This table lists the volume per atom and minimum direct gap of 18 crystals that contain oxygen. All values were calculated with LDA+U in VASP.

```
crystal            structure  volume per atom (Å³)  minimum direct gap (eV)
Y2O3                   P-3m1                 12.90                    4.654
CaMgO2                  R-3m                 11.04                    4.634
Sc2Ti2O7                C2/m                 12.92                    3.947
HfO2                P4_2/mnm                 12.09                    3.866
La2O3                  P-3m1                 15.55                    3.803
CaTaSbO6               F-43m                 13.10                    3.398
BaZrO3      cubic perovskite                 14.41                    3.305
ScTaPb2O6               Amm2                 13.21                    2.574
SrTiO3      cubic perovskite                 11.70                    2.546
CdMoSiO6                P312                 10.92                    2.421
HfTiPb2O6             P4/mmm                 12.70                    2.271
BaSn2PbO6             P4/mmm                 13.49                    2.098
LaCo3B4O12               R32                  8.90                    2.079
PbTiO3      cubic perovskite                 11.94                    1.885
WSiO5                   I4mm                 14.60                    1.591
BaSnO3      cubic perovskite                 13.84                    1.506
MgGeO2                  R-3m                 10.91                    1.505
In2O3                  P-3m1                 11.98                    0.890
```

For Y2O3 the minimum direct gap is 4.654 eV. No crystal in the table goes above that. For In2O3 it is 0.890 eV, and none goes below. Now compare minimum direct gap and volume per atom. In this table there is no clear relation between them. The minimum direct gap of HfO2 is 3.866 eV. That of La2O3 is 3.803 eV, almost the same. The volume per atom values are 12.09 Å³ and 15.55 Å³. These differ clearly. Keep in mind that not every crystal here has been made. Some exist only on paper, and the calculations cannot tell which.